### Outward shift of the neighbours, gap between filled and empty levels and maximum shift of a host atom of point defects in crystals that contain scandium

We calculate the outward shift of the neighbours, gap between filled and empty levels and maximum shift of a host atom of 6 point defects in crystals that contain scandium with PBE in CP2K 2026.2 and collect the values in the table below.

\begin{tabular}{lrrrrr}
\hline
crystal & crystal structure & defect & mean outward shift of neighbours (Å) & gap between filled and empty levels (eV) & max. shift of a host atom (Å) \\
\hline
Sc4SnO8 & C2/m & O vacancy (next to 1 Sc and 2 Sn), cell of 25 atoms & -0.056 & 1.807 & 0.33 \\
ScAlGa2N4 & P-42m & Al-on-Sc antisite, cell of 32 atoms & -0.144 & 2.391 & 0.14 \\
ScAl2InN4 & P2/m & In-on-Al antisite (site 1 of 2), cell of 32 atoms & 0.129 & 1.675 & 0.13 \\
Sc2GeTe4 & I-4m2 & Sc vacancy (site 1 of 2), cell of 34 atoms & 0.046 & 0.000 & 0.10 \\
Sc3Al4GaN8 & R-3m & N vacancy (next to 3 Al and 3 Sc), cell of 31 atoms & 0.051 & 0.000 & 0.07 \\
Sc2AlGaN4 & P4/mmm & Al-on-Ga antisite, cell of 32 atoms & -0.061 & 0.351 & 0.07 \\
\hline
\end{tabular}

The table shows a tendency for the maximum shift of a host atom to increase with the gap between filled and empty levels. The Al-on-Ga antisite in Sc2AlGaN4 breaks the pattern relative to the Sc vacancy in Sc2GeTe4. Its gap between filled and empty levels is larger (0.351 eV against 0.000 eV), and still its maximum shift of a host atom is smaller (0.07 Å against 0.10 Å).